**Results for crystals of space group P3m1 that contain selenium: lattice parameter a, density and effective electron mass**

For 7 crystals of space group P3m1 that contain selenium, the lattice parameter a, density and effective electron mass were calculated with rev-vdW-DF2, using VASP 6.6.1, and are collected in the table below. The mean atomic mass in the table is fixed by the formula of each crystal, so no calculation is needed for it.

| crystal | mean atomic mass (u) | a (Å) | density (g/cm³) | electron mass (mₑ) |
|---|---|---|---|---|
| W3MoTe3Se5 | 118.8 | 3.39 | 8.84 | 0.483 |
| Hf4SeS7 | 84.8 | 3.63 | 6.23 | 0.605 |
| ZrSnSeS3 | 64.2 | 3.70 | 4.57 | 0.554 |
| ZrSn2SeS5 | 63.1 | 3.70 | 4.49 | 0.574 |
| HfSnSe2S2 | 86.5 | 3.72 | 5.97 | 0.473 |
| Ga3InSe4 | 80.0 | 3.85 | 5.10 | 0.079 |
| SnPb2Te2Se | 144.5 | 4.49 | 7.50 | 0.119 |

Of the crystals in the table, SnPb2Te2Se has the largest lattice parameter a (4.49 Å) and W3MoTe3Se5 has the smallest lattice parameter a (3.39 Å). The lattice parameter a mostly runs against the effective electron mass: crystals with a larger effective electron mass generally show a smaller lattice parameter a. Compare ZrSn2SeS5 with W3MoTe3Se5: the effective electron mass is larger for ZrSn2SeS5 (0.574 mₑ) than for W3MoTe3Se5 (0.483 mₑ), while the lattice parameter a of ZrSn2SeS5 (3.70 Å) is larger than that of W3MoTe3Se5 (3.39 Å). This is an exception to the tendency.